## Calculated surface energy and mean nearest-neighbour distance of films with (110) faces

Using UPET with PET-MAD-S 1.6, I obtained surface energy and mean nearest-neighbour distance for 12 films with (110) faces. These are listed in the table.

<table>
<tr><th>crystal</th><th>crystal structure</th><th>film</th><th>surface energy (J/m²)</th><th>mean nearest-neighbour distance (Å)</th></tr>
<tr><td>GaBi(110)</td><td>zinc blende</td><td>4.6 Å</td><td>0.338</td><td>2.72</td></tr>
<tr><td>TiSnS4(110)</td><td>Imma</td><td>5.1 Å</td><td>0.390</td><td>2.35</td></tr>
<tr><td>GeSe2(110)</td><td>I-42d</td><td>8.5 Å</td><td>0.488</td><td>2.29</td></tr>
<tr><td>GaCuS2(110)</td><td>I-42d</td><td>5.7 Å</td><td>0.549</td><td>2.22</td></tr>
<tr><td>SnS2(110)</td><td>I-42d</td><td>9.7 Å</td><td>0.612</td><td>2.36</td></tr>
<tr><td>CdSe(110)</td><td>rock salt</td><td>6.0 Å</td><td>0.705</td><td>2.78</td></tr>
<tr><td>InP(110)</td><td>zinc blende</td><td>16.6 Å</td><td>0.719</td><td>2.54</td></tr>
<tr><td>LaAu(110)</td><td>CsCl type</td><td>15.8 Å</td><td>0.771</td><td>3.12</td></tr>
<tr><td>Al2Pt(110)</td><td>antifluorite</td><td>10.5 Å</td><td>1.433</td><td>2.50</td></tr>
<tr><td>HfTiC2(110)</td><td>P4/mmm</td><td>6.7 Å</td><td>1.877</td><td>2.18</td></tr>
<tr><td>Pt5Rh(110)</td><td>P4/mmm</td><td>7.8 Å</td><td>2.042</td><td>2.70</td></tr>
<tr><td>WMoSi4(110)</td><td>C2/m</td><td>5.9 Å</td><td>2.360</td><td>2.53</td></tr>
</table>

Comparing the surface energy with the mean nearest-neighbour distance, I find no consistent pattern. The largest value of mean nearest-neighbour distance in this set, 3.12 Å, is that of LaAu(110). The smallest, 2.18 Å, is that of HfTiC2(110).